### Band gap and density of crystals of space group R-3 that contain aluminium from calculation

We calculated the band gap and density of 7 crystals of space group R-3 that contain aluminium with r2SCAN as implemented in VASP 6.6.1, and the table that follows reports the values obtained. No calculation was needed for the mean atomic mass, which is obtained directly from the chemical formula.

```
crystal,band gap (eV),mean atomic mass (u),density (g/cm³)
Zr3Hf3AlPb,0.00,130.42,9.989
Lu2YAlO6,4.58,56.18,7.578
TaAl10Cu,0.00,42.86,4.569
TiTaAl10,0.00,41.55,4.335
Al10CuMo,0.00,35.78,3.906
Al6WO12,3.50,28.30,5.194
ScAlO3,5.01,23.99,3.956
```

- A general tendency emerges from the data, in that a higher density is usually found in crystals with a higher mean atomic mass.
- One pair that departs from this trend is TiTaAl10 and Al6WO12. Although the mean atomic mass of TiTaAl10 is higher (41.55 u compared with 28.30 u), its density of 4.335 g/cm³ is lower than the 5.194 g/cm³ found for Al6WO12.
- The comparison of TiTaAl10 and Al6WO12 shows that heavier atoms do not by themselves mean a higher density. The atoms of TiTaAl10 take up more room, 15.92 Å³ against 9.05 Å³ per atom, and since density is mean atomic mass over volume per atom, this makes TiTaAl10 the less dense crystal.
- Within the table, Zr3Hf3AlPb has the highest density, at 9.989 g/cm³, while Al10CuMo has the lowest, at 3.906 g/cm³.